For 11 films with (110) faces we calculated the surface energy and mean nearest-neighbour distance with PET-MAD-S 1.6 in UPET, and the results are gathered in the table below.

<table>
<tr><th>crystal</th><th>crystal structure</th><th>film</th><th>surface energy (J/m²)</th><th>mean nearest-neighbour distance (Å)</th></tr>
<tr><td>TaNb3(110)</td><td>Fm-3m</td><td>9.4 Å</td><td>2.2</td><td>2.767</td></tr>
<tr><td>AlNi(110)</td><td>CsCl type</td><td>8.2 Å</td><td>1.6</td><td>2.433</td></tr>
<tr><td>Ta2VC3(110)</td><td>I4/mmm</td><td>8.8 Å</td><td>1.5</td><td>2.080</td></tr>
<tr><td>Y2Si2O7(110)</td><td>C2/m</td><td>16.1 Å</td><td>1.2</td><td>1.736</td></tr>
<tr><td>YCu(110)</td><td>CsCl type</td><td>9.7 Å</td><td>1.0</td><td>2.822</td></tr>
<tr><td>Li2GaPd(110)</td><td>F-43m</td><td>6.4 Å</td><td>1.0</td><td>2.541</td></tr>
<tr><td>LiAl(110)</td><td>Fd-3m</td><td>6.7 Å</td><td>0.8</td><td>2.701</td></tr>
<tr><td>LiCdAs(110)</td><td>half-Heusler</td><td>11.2 Å</td><td>0.6</td><td>2.669</td></tr>
<tr><td>In(110)</td><td>bcc</td><td>16.2 Å</td><td>0.3</td><td>3.223</td></tr>
<tr><td>KHg2(110)</td><td>Imma</td><td>4.3 Å</td><td>0.3</td><td>3.191</td></tr>
<tr><td>KTl2Bi(110)</td><td>Heusler</td><td>8.6 Å</td><td>0.3</td><td>3.442</td></tr>
</table>

KTl2Bi(110) shows the largest mean nearest-neighbour distance in this set, 3.442 Å, and Y2Si2O7(110) the smallest, 1.736 Å. There is a general tendency for the mean nearest-neighbour distance to be smaller in crystals whose surface energy is higher, with some exceptions. One exception to this is TaNb3(110), which has a higher surface energy than Y2Si2O7(110) (2.2 J/m² against 1.2 J/m²), yet its mean nearest-neighbour distance of 2.767 Å is larger than the 1.736 Å of Y2Si2O7(110).